**Band gap and minimum optical phonon frequency for a set of crystals that contain boron**

Calculations with PBE in VASP 6.6.1 give the band gap and minimum optical phonon frequency of the 14 crystals that contain boron listed here.

| crystal | band gap (eV) | min. optical phonon at Γ (cm⁻¹) |
|---|---|---|
| AlB2N3 (Imm2) | 3.1 | 352.7 |
| Al2BN3 (Immm) | 2.3 | −714.2 |
| BSbO4 (P3_121) | 2.2 | 54.1 |
| Al2B3P5 (C2) | 1.0 | 205.3 |
| Al2B3As5 (C2) | 1.0 | 135.2 |
| Al2B3Sb5 (C2) | 0.7 | 92.7 |
| B2SbAs (P3m1) | 0.6 | 107.3 |
| InBN2 (R-3m) | 0.4 | −509.2 |
| In2B2SbAs2P (C2) | 0.2 | 71.2 |
| CoNiB2 (Pmc2_1) | 0.0 | 183.4 |
| NbAlB4 (Pmmm) | 0.0 | 174.6 |
| InB3P4 (P-43m) | 0.0 | 133.8 |
| Ti3VB4 (Pm) | 0.0 | 254.3 |
| GaBSb2 (P-4m2) | 0.0 | 70.5 |

- The highest minimum optical phonon frequency in the table belongs to AlB2N3 (352.7 cm⁻¹), the lowest to Al2BN3 (−714.2 cm⁻¹).
- In this table, the band gap and the minimum optical phonon frequency show no clear relation to each other.
- The 3 crystals that contain nitrogen have a mean minimum optical phonon frequency of −290.2 cm⁻¹, compared with 134.8 cm⁻¹ for the others.

Imaginary phonon frequencies appear in the table as negative values. Wherever they occur, the structure in its present form is not stable.